We calculated the maximum atomic spin moment, degree of spin polarisation near the Fermi level and Fermi velocity of 9 crystals that contain manganese. The calculations used LDA and were run in GPAW 26.7.0. The crystal structures were relaxed beforehand with another method, PBE.

| crystal | max. spin moment of an atom (μB) | degree of spin polarisation (%) | mean Fermi velocity (×10⁵ m/s) |
|---|---|---|---|
| MnCoNi (P3m1) | 1.990 | 20.58 | 1.834 |
| MnAl2Cu (P4/mmm) | 2.025 | 14.72 | 4.140 |
| MnFe3 (P4/mmm) | 2.086 | 47.81 | 2.363 |
| MnAl (P4/mmm) | 2.183 | 38.80 | 4.475 |
| MnCoPt (P3m1) | 2.921 | 14.61 | 2.301 |
| Mn2ZnPt (P4mm) | 2.962 | 60.37 | 2.686 |
| MnPt3 (Cu3Au type) | 3.571 | 29.41 | 3.597 |
| MnPtAs (half-Heusler) | 3.663 | 83.98 | 6.096 |
| MnPtSb (half-Heusler) | 3.725 | 79.27 | 6.791 |

MnPtAs has the highest degree of spin polarisation near the Fermi level in the table, 83.98 %. MnCoPt has the lowest, 14.61 %. Crystals with a larger maximum atomic spin moment mostly have a higher degree of spin polarisation near the Fermi level as well. MnCoPt and MnCoNi break the tendency. With 2.921 μB, MnCoPt has a larger maximum atomic spin moment than MnCoNi, which has 1.990 μB. Yet the degree of spin polarisation near the Fermi level of MnCoPt, 14.61 %, is lower than that of MnCoNi, 20.58 %. MnCoPt and Mn2ZnPt have nearly the same maximum atomic spin moment, 2.921 μB and 2.962 μB. Their degrees of spin polarisation near the Fermi level differ clearly, with 14.61 % against 60.37 %.